Worked example: outward shift of the neighbours and maximum shift of a host atom of point defects in crystals that contain copper

We start from 13 point defects in crystals that contain copper. For each of them the table gives the outward shift of the neighbours and maximum shift of a host atom, calculated at the PBEsol level with VASP 6.6.1.

| crystal | crystal structure | defect | mean outward shift of neighbours (Å) | max. shift of a host atom (Å) |
|---|---|---|---|---|
| NiCu7 | Fm-3m | Ni-on-Cu antisite (next to 12 Cu), cell of 32 atoms | −0.01 | 0.01 |
| Cu6RhIr | P-6m2 | Rh-on-Cu antisite (site 1 of 2), cell of 24 atoms | 0.02 | 0.04 |
| Cu3Ge | P-6m2 | Cu-on-Ge antisite, cell of 36 atoms | −0.04 | 0.07 |
| Nb2AlCu | Pmmm | Nb-on-Al antisite, cell of 32 atoms | 0.00 | 0.08 |
| Al2Cu | CdI2 type | Al-on-Cu antisite, cell of 27 atoms | 0.01 | 0.11 |
| Al4CuRu | P4/mmm | Al-on-Cu antisite, +0.75% biaxial strain in the (001) plane, cell of 24 atoms | 0.11 | 0.11 |
| Cu7AgO4 | P2/m | Cu vacancy (site 4 of 4), cell of 23 atoms | −0.16 | 0.16 |
| Al2CuS4 | – | Cu-on-Al antisite (4-fold site), sheet, cell of 28 atoms | −0.03 | 0.18 |
| CrCuS2 | R3m | Cu-on-S antisite (4-fold site), cell of 28 atoms | 0.08 | 0.18 |
| YZnCuP2 | P3m1 | P vacancy (next to 1 Cu and 3 Zn), cell of 29 atoms | −0.23 | 0.28 |
| CoCu5 | R-3m | Co vacancy, cell of 23 atoms | −0.15 | 0.29 |
| AlGaCu2O4 | P-3m1 | O vacancy (next to 1 Cu and 3 Ga), cell of 31 atoms | −0.12 | 0.31 |
| ZnCuO2 | Pmma | Zn vacancy, cell of 31 atoms | 0.13 | 0.37 |

For these crystals, the outward shift of the neighbours and the maximum shift of a host atom appear to vary independently of each other. The maximum shift of a host atom ranges from 0.01 Å for the Ni-on-Cu antisite in NiCu7 to 0.37 Å for the Zn vacancy in ZnCuO2.